### Computed minimum direct gap, elastic constant C12 and shear modulus of crystals of four elements

The table lists minimum direct gap, elastic constant C12 and shear modulus for 11 crystals of four elements. I calculated all values with HSE06 in the unnamed code.

| crystal | structure | minimum direct gap (eV) | C12 (GPa) | shear modulus (GPa) |
|---|---|---|---|---|
| NaZn2AlTe4 | I-42m | 2.10 | 30.35 | 14 |
| Zn2AlAgTe4 | I-42m | 1.98 | 36.74 | 21 |
| MgZn3C4N8 | R-3m | 3.91 | 64.46 | 33 |
| Ga2CuPS2 | I-4m2 | 1.59 | 33.06 | 42 |
| AlGaAg2O4 | R-3m | 3.86 | 90.75 | 55 |
| Ca6SiGeO2 | P4/mmm | 0.48 | 27.04 | 55 |
| AlGaCu2O4 | R-3m | 3.91 | 86.79 | 72 |
| Ca2ScBiO6 | R-3 | 4.27 | 115.34 | 74 |
| Ba2TaGaO6 | Fm-3m | 5.58 | 131.85 | 92 |
| ZrMnIrGe | F-43m | 1.80 | 145.33 | 106 |
| HfMnIrGe | F-43m | 1.10 | 149.40 | 109 |

The shear modulus is highest for HfMnIrGe, with 109 GPa, and lowest for NaZn2AlTe4, with 14 GPa. The shear modulus and the elastic constant C12 tend to rise together in this table.

One exception: Ca6SiGeO2 has a higher shear modulus than Zn2AlAgTe4, 55 GPa against 21 GPa, but its elastic constant C12 is lower, 27.04 GPa against 36.74 GPa. Averaged over the 3 crystals that contain zinc, the shear modulus is 23 GPa. For the others it is 76 GPa.